Electron affinity, minimum direct gap and ionisation energy in films with (11-20) faces that contain phosphorus

Using r2SCAN as implemented in VASP, the electron affinity, minimum direct gap and ionisation energy were computed for 12 films with (11-20) faces that contain phosphorus. The table summarizes these values. Before these calculations, the structures had been relaxed with PBEsol.

<table>
<tr><th>crystal</th><th>crystal structure</th><th>film</th><th>electron affinity (eV)</th><th>minimum direct gap (eV)</th><th>ionisation energy (eV)</th></tr>
<tr><td>K4HgP2(11-20)</td><td>R-3m</td><td>11.2 Å</td><td>1.8</td><td>0.95</td><td>2.728</td></tr>
<tr><td>RbTiPBr2(11-20)</td><td>P-6m2</td><td>8.4 Å</td><td>4.2</td><td>0.30</td><td>4.464</td></tr>
<tr><td>B3PN2(11-20)</td><td>P3m1</td><td>8.3 Å</td><td>4.3</td><td>1.23</td><td>4.685</td></tr>
<tr><td>Mg3P2(11-20)</td><td>P-3m1</td><td>6.2 Å</td><td>3.7</td><td>1.12</td><td>4.770</td></tr>
<tr><td>Al2PN(11-20)</td><td>R3m</td><td>8.6 Å</td><td>4.2</td><td>1.37</td><td>5.162</td></tr>
<tr><td>Al4SbAs2P(11-20)</td><td>R3m</td><td>10.2 Å</td><td>4.5</td><td>1.06</td><td>5.215</td></tr>
<tr><td>In2SbP(11-20)</td><td>P3m1</td><td>6.6 Å</td><td>4.3</td><td>1.28</td><td>5.217</td></tr>
<tr><td>In3As2P(11-20)</td><td>P3m1</td><td>8.5 Å</td><td>3.9</td><td>1.35</td><td>5.241</td></tr>
<tr><td>Ga3AsP2(11-20)</td><td>P3m1</td><td>7.8 Å</td><td>4.1</td><td>1.80</td><td>5.444</td></tr>
<tr><td>Ga2AsP(11-20)</td><td>R3m</td><td>3.9 Å</td><td>3.7</td><td>2.22</td><td>5.615</td></tr>
<tr><td>AlInP2(11-20)</td><td>R3m</td><td>10.0 Å</td><td>4.3</td><td>1.72</td><td>5.695</td></tr>
<tr><td>Al2AsP(11-20)</td><td>R3m</td><td>17.7 Å</td><td>4.4</td><td>1.72</td><td>5.749</td></tr>
</table>

In general, the ionisation energy is higher where the minimum direct gap is larger, with some exceptions. Not every pair follows this rule. With 1.23 eV against 1.06 eV, B3PN2(11-20) has a larger minimum direct gap than Al4SbAs2P(11-20), but its ionisation energy is lower: 4.685 eV compared with 5.215 eV. The values of ionisation energy span the interval between K4HgP2(11-20), at 2.728 eV, and Al2AsP(11-20), at 5.749 eV. The 5 crystals that contain arsenic have a mean ionisation energy of 5.453 eV, compared with 4.674 eV for the others.